# Basal-plane phonon-limited resistivity at 300 K, electron mean free path at 300 K and mean nearest-neighbour distance for a set of crystals of space group P-31m

In the following table, 9 crystals of space group P-31m are compared by their basal-plane phonon-limited resistivity at 300 K, electron mean free path at 300 K and mean nearest-neighbour distance, each value calculated with PBEsol in the unnamed plane-wave code.

```
crystal  basal-plane phonon-limited resistivity at 300 K (μΩ cm)  electron mean free path at 300 K (nm)  mean nearest-neighbour distance (Å)
V6CN2                                                       33.5                                    4.5                                 1.97
Ta6CN2                                                      31.1                                    7.0                                 2.15
Nb6CN2                                                      26.1                                    7.3                                 2.15
Ta2N                                                        35.5                                    6.4                                 2.14
Ta2C                                                        33.4                                    6.8                                 2.17
Nb2C                                                        37.8                                    6.4                                 2.17
Ti6O                                                        95.9                                    3.2                                 2.07
Mo2C                                                        40.0                                    2.6                                 2.09
Mo2N                                                        45.8                                    2.4                                 2.06
```

In most cases, a crystal with a longer electron mean free path at 300 K also has a larger mean nearest-neighbour distance. For V6CN2 and Mo2C the tendency does not hold. With 4.5 nm, the electron mean free path at 300 K of V6CN2 is longer than the 2.6 nm of Mo2C, yet its mean nearest-neighbour distance, 1.97 Å, is smaller than 2.09 Å.